This table holds the Grüneisen parameter, formation energy and elastic constant C11 of 18 crystals of two elements. All values were computed in UPET at the PET-OMAD-S level.

| crystal | Grüneisen parameter at 300 K | formation energy (eV/atom) | C11 (GPa) |
|---|---|---|---|
| ScPt3 (Cu3Au type) | 2.6 | -1.0544 | 294.73 |
| NbGa3 (I4/mmm) | 2.3 | -0.3590 | 205.34 |
| GaPd (P2_13) | 2.2 | -0.6978 | 215.29 |
| AuSn (NiAs type) | 2.2 | -0.2048 | 110.73 |
| VPt (P4/mmm) | 2.1 | -0.5835 | 533.28 |
| Ga3Pt2 (P-3m1) | 2.1 | -0.6000 | 187.07 |
| LiCl (rock salt) | 2.1 | -1.8744 | 62.24 |
| LiHg (CsCl type) | 2.0 | -0.4293 | 45.55 |
| AlRh (CsCl type) | 1.9 | -1.0967 | 299.35 |
| ReSi (P2_13) | 1.8 | -0.3479 | 324.69 |
| RbBr (rock salt) | 1.7 | -1.8436 | 31.12 |
| Nb3Ir (Pm-3n) | 1.7 | -0.4127 | 357.97 |
| VSi2 (I4/mmm) | 1.6 | -0.5374 | 254.68 |
| WP (WC type) | 1.4 | -0.4885 | 331.08 |
| BaSi2 (CdI2 type) | 1.0 | -0.4122 | 106.21 |
| GaP (wurtzite) | 0.8 | -0.3967 | 141.32 |
| CdSe (wurtzite) | 0.4 | -0.5653 | 70.72 |
| Si5Ge (I-4m2) | 0.4 | 0.0048 | 156.24 |

There is no clear connection here between the Grüneisen parameter and the elastic constant C11. Taking only the 3 crystals that contain platinum, the mean elastic constant C11 comes to 338.36 GPa, against 180.84 GPa for the remaining ones.